**The formation energy, net spin moment per atom and volume per atom of crystals that contain silicon**

We look at 7 crystals that contain silicon in this table. The columns hold the formation energy, net spin moment per atom and volume per atom. Every value was calculated with VASP using PBE+U. Calculations of this kind do not tell us whether all of these crystals can be made. Some exist only on paper.

```
crystal      structure  formation energy (eV/atom)  net moment per atom (μB)  volume per atom (Å³)
Gd2CoNi2Si6       P2/m                      -0.430                     0.000                  16.2
Eu2AlSi           C2/c                      -0.347                     3.507                  27.6
EuNi2Si           Pnma                      -0.410                     1.738                  16.5
Eu4Si3GeSn2       Amm2                      -0.494                     0.000                  26.0
Gd3Ni4Si4         Immm                      -0.713                     1.975                  16.4
CaFeSiO4          Pnma                      -2.918                     0.000                  12.9
MnZn2SiO5       P4/nmm                      -2.226                     0.556                  11.4
```

Now compare volume per atom and formation energy. Crystals with a larger volume per atom mostly have a higher formation energy as well. This is a tendency, not a strict rule. Not every pair follows the trend. For Eu4Si3GeSn2 the volume per atom is 26.0 Å³ and the formation energy is -0.494 eV/atom. For Gd2CoNi2Si6 they are 16.2 Å³ and -0.430 eV/atom. So Eu4Si3GeSn2 has the larger volume per atom, but its formation energy is lower. In this table, 3 crystals contain europium. Their mean volume per atom is 23.4 Å³. The remaining crystals average 14.2 Å³.